Calculated elastic constant C11, volume per atom, minimum optical phonon frequency and elastic constant C12 of crystals of space group R3m

For 16 crystals of space group R3m, the elastic constant C11, volume per atom, minimum optical phonon frequency and elastic constant C12 were calculated with PET-MAD-S 1.6 in UPET 0.3.1. The values are given below.

\begin{tabular}{lrrrr}
\hline
crystal & C11 (GPa) & volume per atom (Å³) & min. optical phonon at Γ (cm⁻¹) & C12 (GPa) \\
\hline
GeSn6Pb9 & 58.9 & 38.02 & 11.80 & 27.52 \\
LaCuSbCl & 30.5 & 37.18 & 33.72 & 13.53 \\
Cd3HgTe3Se & 60.7 & 33.71 & 19.30 & 31.55 \\
Sr2LiPt & 49.3 & 32.91 & 68.86 & 19.11 \\
LiPTe2 & 23.2 & 29.82 & 38.53 & 55.20 \\
Mg2Cd2HgSe5 & 72.2 & 28.04 & 21.51 & 37.24 \\
CdPtAs2 & 83.8 & 24.39 & 31.30 & 99.22 \\
Al3Ga2As5 & 127.9 & 22.88 & 45.23 & 40.15 \\
AlGa3SbP5 & 115.2 & 22.12 & 22.92 & 57.79 \\
Hg2NF & 75.4 & 19.31 & 20.21 & 89.14 \\
ZrHf2AsC & 198.6 & 17.80 & 68.33 & 57.87 \\
HfNbSiC & 264.5 & 14.69 & 144.66 & 94.45 \\
TiAlWC & 273.4 & 13.42 & 159.52 & 48.35 \\
Al2GaIn2N5 & 302.5 & 12.62 & 61.90 & 108.27 \\
ZrNb3WC5 & 486.0 & 11.41 & 75.15 & 176.17 \\
AlB4N5 & 673.8 & 6.76 & 175.42 & 130.79 \\
\hline
\end{tabular}

- The highest minimum optical phonon frequency in the table is found for AlB4N5 (175.42 cm⁻¹), the lowest for GeSn6Pb9 (11.80 cm⁻¹).
- A tendency is seen for the volume per atom to be smaller in crystals whose minimum optical phonon frequency is higher.
- An exception is Sr2LiPt: its minimum optical phonon frequency is higher than that of Hg2NF (68.86 cm⁻¹ against 20.21 cm⁻¹), yet its volume per atom is larger (32.91 Å³ against 19.31 Å³).
- An exception is also observed between LaCuSbCl and Mg2Cd2HgSe5. With minimum optical phonon frequency values of 33.72 cm⁻¹ and 21.51 cm⁻¹, the higher minimum optical phonon frequency belongs to LaCuSbCl. However, the volume per atom of LaCuSbCl (37.18 Å³) is larger than that of Mg2Cd2HgSe5 (28.04 Å³).
- The minimum optical phonon frequency of Sr2LiPt (68.86 cm⁻¹) is close to that of ZrHf2AsC (68.33 cm⁻¹). Their volumes per atom, 32.91 Å³ and 17.80 Å³, differ clearly.